Below are 13 crystals of space group I-4 with their elastic constant C33, shear modulus, elastic constant C11 and Debye temperature. All values are calculated, with SevenNet-l3i5 in SevenNet. Not all of the crystals here are known to be makeable, and calculations of this kind do not decide it. Some exist only on paper.

```
crystal     C33 (GPa)  shear modulus (GPa)  C11 (GPa)  elastic Debye temperature (K)
Si4PbC5        271.57                  111      301.3                            661
HfSi4C5        261.10                   91      292.6                            622
W2SiGeO8       323.39                   68      372.2                            449
YNbGe2O8       238.51                   65      334.6                            506
YGaIn2N4       174.56                   44      169.6                            366
ZrHfTiGeO8     276.57                   41      355.5                            378
MgCdPb2N4      128.66                   33      123.8                            273
Mg4ScNbO8      110.62                   29      105.3                            426
SiGePb2O8       93.41                   27      214.1                            276
SrCaW2O8        95.24                   26      112.7                            286
InAg2BS4        74.68                   16       85.1                            228
Cu2HgSnSe4      65.75                   16       66.7                            183
MgBePb2As4      72.51                   12       60.1                            162
```

The elastic constant C33 ranges from 65.75 GPa for Cu2HgSnSe4 to 323.39 GPa for W2SiGeO8. In most pairs of crystals, the one with the higher elastic constant C11 also has the higher elastic constant C33. I note SiGePb2O8 and MgCdPb2N4 as one departure from the rule. The elastic constant C11 of SiGePb2O8 (214.1 GPa) is higher than that of MgCdPb2N4 (123.8 GPa), and still its elastic constant C33, 93.41 GPa, is lower than 128.66 GPa.